Mean nearest-neighbour distance and density of states near the Fermi level in a set of films that contain tungsten

Below are the mean nearest-neighbour distance and density of states near the Fermi level of 20 films that contain tungsten. All values were calculated with r2SCAN in VASP.

| crystal | crystal structure | film | mean nearest-neighbour distance (Å) | DOS within 0.2 eV of the Fermi level (states/eV per atom) |
|---|---|---|---|---|
| Cs2WCl6(110) | Fm-3m | 14.3 Å | 2.647 | 1.54 |
| Ti2TaW3(11-20) | P3m1 | 4.5 Å | 2.564 | 1.40 |
| TiW(100) | Cmmm | 9.4 Å | 2.668 | 1.35 |
| TaW(110) | Cmme | 6.6 Å | 2.656 | 1.11 |
| NbWMo(010) | Fmm2 | 4.5 Å | 2.606 | 1.05 |
| W3MoSi8(010) | Cmmm | 3.9 Å | 2.494 | 0.98 |
| Ta2W2Mo3(110) | C2/m | 4.4 Å | 2.520 | 0.91 |
| W5Mo(010) | Cmmm | 6.7 Å | 2.687 | 0.83 |
| RhW(100) | Pmma | 11.0 Å | 2.650 | 0.77 |
| RuWO4(100) | Cmmm | 6.8 Å | 1.896 | 0.75 |
| TaWMo3(010) | Cm | 8.9 Å | 2.665 | 0.72 |
| NbW3(010) | Cmmm | 9.0 Å | 2.714 | 0.68 |
| TaWSi(010) | Ima2 | 12.0 Å | 2.542 | 0.64 |
| WMo(001) | Imma | 13.3 Å | 2.686 | 0.61 |
| NbW2(10-10) | CdI2 type | 11.7 Å | 2.655 | 0.59 |
| TaW2Mo2(100) | C2/m | 19.4 Å | 2.684 | 0.56 |
| VWGe4(110) | C2/m | 9.1 Å | 2.607 | 0.55 |
| W2B(101) | I4/mcm | 7.2 Å | 2.280 | 0.51 |
| HfWO4(010) | Cmmm | 3.5 Å | 1.989 | 0.39 |
| IrWO4(010) | Cmmm | 13.4 Å | 1.961 | 0.26 |

The largest mean nearest-neighbour distance belongs to NbW3(010), at 2.714 Å, while RuWO4(100) has the smallest, at 1.896 Å. For these crystals, knowing the density of states near the Fermi level says little about the mean nearest-neighbour distance.